Below you find the substitution energy and maximum gap near the Fermi level of 7 point defects in crystals that contain sulfur. None of these values were measured. They were calculated with PBE+D3(BJ) in GPAW.

```
crystal     crystal structure                      defect  substitution energy (eV)  max. gap near the Fermi level (eV)
Ga2SeS                  P-6m2  Hg-doped, cell of 32 atoms                     1.750                               0.715
Mo2Se3S                Pmn2_1  Cl-doped, cell of 24 atoms                     0.682                               0.556
ZrSn2Se5S                P3m1  In-doped, cell of 36 atoms                     0.477                               0.347
GaIn3Se2S2                R3m  Te-doped, cell of 32 atoms                     0.654                               0.545
Mo4Se3S5                 P3m1  Ta-doped, cell of 36 atoms                    -0.707                               0.269
W4Te3S5                    Cm  Ta-doped, cell of 24 atoms                    -0.935                               0.511
Ga3InS4                  P3m1  Si-doped, cell of 32 atoms                     1.648                               1.026
```

Which crystal has the highest substitution energy? The answer is Hg-doped Ga2SeS, with 1.750 eV. The lowest substitution energy is found for Ta-doped W4Te3S5, with -0.935 eV. A pattern appears when we sort by substitution energy. As the substitution energy becomes higher, the maximum gap near the Fermi level mostly becomes larger. Some crystals may break the pattern. Take Hg-doped Ga2SeS and Si-doped Ga3InS4 as a counterexample. Their substitution energy values are 1.750 eV and 1.648 eV. Their maximum gap near the Fermi level values are 0.715 eV and 1.026 eV. So Hg-doped Ga2SeS has the higher substitution energy, but its maximum gap near the Fermi level is smaller. The table contains 3 crystals that contain gallium. For these, the mean substitution energy comes to 1.351 eV. For all others it comes to -0.121 eV.